# Crystals that contain gallium, calculated maximum zone-centre phonon frequency without LO shift and elastic constant C33

The table lists the maximum zone-centre phonon frequency without LO shift and elastic constant C33 of 8 crystals that contain gallium, calculated with PET-OMat-S in UPET.

```
crystal     structure  max. phonon at Γ, no LO shift (cm⁻¹)  C33 (GPa)
AlGaIn2O6       P-6m2                                   699     274.37
MnGa2SnO6       P-6m2                                   684     190.88
SrGaNO2        P4/mmm                                   679     240.27
Ga3Ni9C        P4/mmm                                   676     221.94
AlGa2In3P6       P31m                                   400     146.32
Ga5Sb2P3          R3m                                   344     117.49
Ti6GaSn         P-6m2                                   266     200.26
Ga2In3         I4/mmm                                   115      45.99
```

Crystals with a higher maximum zone-centre phonon frequency without LO shift mostly have a higher elastic constant C33. MnGa2SnO6 is an exception: its maximum zone-centre phonon frequency without LO shift is higher than that of Ga3Ni9C (684 cm⁻¹ against 676 cm⁻¹), yet its elastic constant C33 is lower (190.88 GPa against 221.94 GPa). Another exception concerns AlGa2In3P6, whose maximum zone-centre phonon frequency without LO shift of 400 cm⁻¹ is higher than the 266 cm⁻¹ of Ti6GaSn, but whose elastic constant C33 of 146.32 GPa is lower than the 200.26 GPa of Ti6GaSn. Crystals that contain oxygen (3 in the table) average 687 cm⁻¹ in maximum zone-centre phonon frequency without LO shift, the remaining ones 360 cm⁻¹.